### Tabulated band gaps of crystals that contain gallium

For 20 crystals that contain gallium, the band gaps were calculated with PBE in Quantum ESPRESSO 7.5. The results are given in the following table. Structural relaxation was carried out in advance with PBEsol, not with the method used for the values reported here. Unlike the other columns, the mean atomic mass derives from the chemical formula alone.

```
crystal     structure  band gap (eV)  mean atomic mass (u)
Al4GaBN6           Cm           3.89                  22.7
AlGaO3            R-3           4.14                  28.9
AlGaO3            R3c           3.98                  28.9
GaAlN2            R3m           0.70                  31.2
Sc5GaN6         P-6m2           1.01                  31.5
MnGa2GeO6       P-6m2           0.00                  36.3
Al3Ga2AsP4         Cm           1.54                  41.9
Al3GaInP5        Imm2           1.42                  42.0
GaInO3            R-3           1.77                  46.5
Ti3Ga           Fm-3m           0.00                  53.3
Ga3InP4         P-4m2           1.37                  56.0
GaIn5N6          P3m1           0.00                  60.7
Ga4InSbP4         R3m           0.00                  63.9
Ga3AlAs4          R3m           0.70                  67.0
GaInAsP           R3m           0.00                  72.6
GaInCu2Se4      I-42m           0.00                  78.4
Ga2CdSe4           P1           0.69                  81.1
GaAlSb2           R3m           0.33                  85.1
AlGa3Sb4          R3m           0.22                  90.4
GaAuTeSe         P3m1           0.00                 118.3
```

Separating the 4 crystals that contain oxygen from the rest gives mean band gaps of 2.47 eV and 0.74 eV, respectively. As a rule, though not without exceptions, the crystals with the higher mean atomic mass are those with the smaller band gap. One exception is Ga3AlAs4, compared with MnGa2GeO6. Although the mean atomic mass of Ga3AlAs4 is higher (67.0 u against 36.3 u), its band gap (0.70 eV) is larger than that of MnGa2GeO6 (0.00 eV).